The surface energy and mean nearest-neighbour distance given here for 7 films with (110) faces that contain selenium come from PET-OMat-S calculations in UPET.

```json
[
  {"crystal": "GeSe2(110)", "crystal structure": "I-42d", "film": "6.4 Å", "surface energy (J/m²)": 0.37, "mean nearest-neighbour distance (Å)": 2.307},
  {"crystal": "GaCuSe2(110)", "crystal structure": "I-42d", "film": "10.0 Å", "surface energy (J/m²)": 0.32, "mean nearest-neighbour distance (Å)": 2.397},
  {"crystal": "HfPtSe2S2(110)", "crystal structure": "Imm2", "film": "5.3 Å", "surface energy (J/m²)": 0.45, "mean nearest-neighbour distance (Å)": 2.423},
  {"crystal": "ZnSe2(110)", "crystal structure": "Pa-3", "film": "4.5 Å", "surface energy (J/m²)": 0.18, "mean nearest-neighbour distance (Å)": 2.424},
  {"crystal": "ScCuSe2(110)", "crystal structure": "I-42d", "film": "8.0 Å", "surface energy (J/m²)": 0.24, "mean nearest-neighbour distance (Å)": 2.427},
  {"crystal": "MgZnSe2(110)", "crystal structure": "I-42d", "film": "4.1 Å", "surface energy (J/m²)": 0.30, "mean nearest-neighbour distance (Å)": 2.432},
  {"crystal": "MgPb2Te2Se(110)", "crystal structure": "I4mm", "film": "12.6 Å", "surface energy (J/m²)": 0.10, "mean nearest-neighbour distance (Å)": 2.889}
]
```

The largest mean nearest-neighbour distance belongs to MgPb2Te2Se(110) (2.889 Å), the smallest mean nearest-neighbour distance to GeSe2(110) (2.307 Å). The mean nearest-neighbour distance mostly falls as the surface energy rises, being smaller in crystals whose surface energy is higher. The tendency fails for MgZnSe2(110) compared with ZnSe2(110): surface energy 0.30 J/m² against 0.18 J/m², yet mean nearest-neighbour distance 2.432 Å against 2.424 Å, so its mean nearest-neighbour distance is larger despite its higher surface energy.